For 11 point defects in crystals that contain silicon, distance to the site's neighbours, maximum gap near the Fermi level and change in volume per atom were calculated with PBE in CP2K, and the table gives the results.

| crystal | crystal structure | defect | mean distance to neighbours (Å) | max. gap near the Fermi level (eV) | change in volume (%) |
|---|---|---|---|---|---|
| SiSn | P3m1 | 8.33% Al | 2.668 | 0.2 | 0.787 |
| SiGe | P-3m1 | Pb-doped, cell of 32 atoms | 2.605 | 0.4 | 2.283 |
| Si2Ge | P3m1 | In-doped, cell of 24 atoms | 2.556 | 0.2 | 2.071 |
| HfPtSi | half-Heusler | 12.5% Co | 2.522 | 1.2 | −1.724 |
| Si | diamond | 3.12% P | 2.354 | 0.7 | −0.921 |
| SiGe5N8 | Pm | 20% Ce | 2.250 | 1.0 | 6.875 |
| Ti2Si3C5 | R3m | 16.7% In | 2.225 | 1.1 | 1.658 |
| SiSnC2 | P3m1 | N-doped, cell of 32 atoms | 2.125 | 0.5 | 0.089 |
| SiO2 | P3_221 | 5.56% F | 2.091 | 3.2 | 6.022 |
| Si3N4 | I-43d | 6.25% O | 1.841 | 3.7 | 0.964 |
| LuNbSi2O8 | I-4m2 | Ge-doped, cell of 48 atoms | 1.765 | 2.6 | 0.996 |

Crystals with a larger maximum gap near the Fermi level mostly have a smaller distance to the site's neighbours. An exception is HfPtSi with 12.5% Co. Its maximum gap near the Fermi level, 1.2 eV, is larger than that of N-doped SiSnC2, 0.5 eV, but its distance to the site's neighbours, 2.522 Å, is larger than the 2.125 Å of N-doped SiSnC2.